Below you find the basal-plane phonon-limited hole mobility at 300 K, longitudinal speed of sound, basal-plane phonon-limited electron mobility at 300 K and elastic constant C12 for 6 crystals that contain aluminium. The numbers are calculated values. We used PBEsol in Quantum ESPRESSO. Mobilities combine HSE06 bands (VASP) with GGA electron–phonon couplings (Quantum ESPRESSO).

```
crystal          basal-plane phonon-limited hole mobility at 300 K (cm²/(V s))  longitudinal speed of sound (km/s)  basal-plane phonon-limited electron mobility at 300 K (cm²/(V s))  C12 (GPa)
ScAlN2 (R-3m)                                                              180                              10.239                                                             504.29     127.07
GaAlP2 (R3m)                                                               160                               6.825                                                             282.34      53.18
AlIn2N3 (I-4m2)                                                             76                               6.367                                                            1501.66      64.50
Sc2AlGaN4 (R3m)                                                             62                               9.095                                                             304.91     129.19
ScAlIn2N4 (R3m)                                                             43                               7.367                                                             336.52     132.85
AlAgS2 (P3m1)                                                               13                               5.415                                                              69.79      52.38
```

Crystals with a higher longitudinal speed of sound tend to have a higher elastic constant C12 as well. Take ScAlN2 and ScAlIn2N4. The longitudinal speed of sound of ScAlN2 is higher, 10.239 km/s against 7.367 km/s. But its elastic constant C12 is lower, 127.07 GPa against 132.85 GPa. The 3 crystals that contain scandium have a mean longitudinal speed of sound of 8.900 km/s. For the others the mean is 6.202 km/s.